This table records the ionisation energy, minimum direct gap and electron affinity calculated for 7 films that contain silicon. GPAW was used with LDA throughout. Structural relaxation had been done beforehand with r2SCAN.

```
crystal         crystal structure              film  ionisation energy (eV)  minimum direct gap (eV)  electron affinity (eV)
MgSiO3(001)                  C2/c             4.9 Å                    6.05                     3.40                     2.7
Si3Sn(001)                   Cmcm   6.0 Å, H-capped                    4.91                     1.37                     3.5
Si5Sn(010)                   Imm2  17.8 Å, H-capped                    4.37                     0.45                     3.9
Si3N4(0001)                P6_3/m             4.4 Å                    6.08                     1.41                     4.8
Mg2Si(111)           antifluorite             3.7 Å                    3.80                     1.06                     3.1
SiGe5(010)                   Imm2   6.1 Å, H-capped                    4.66                     1.53                     3.4
Al2SiGeO7(010)                 Cm            11.8 Å                    7.25                     2.88                     4.5
```

The minimum direct gap tended to follow the ionisation energy. Crystals whose ionisation energy was higher generally showed a larger minimum direct gap. One counterexample was Si3Sn(001), whose ionisation energy of 4.91 eV was higher than that of SiGe5(010), at 4.66 eV. Its minimum direct gap, 1.37 eV, was nevertheless smaller than the 1.53 eV found for SiGe5(010). A pair with nearly equal ionisation energy was MgSiO3(001), at 6.05 eV, and Si3N4(0001), at 6.08 eV. The minimum direct gap was 3.40 eV for the first and 1.41 eV for the second. The calculated ionisation energy was highest for Al2SiGeO7(010) (7.25 eV) and lowest for Mg2Si(111) (3.80 eV).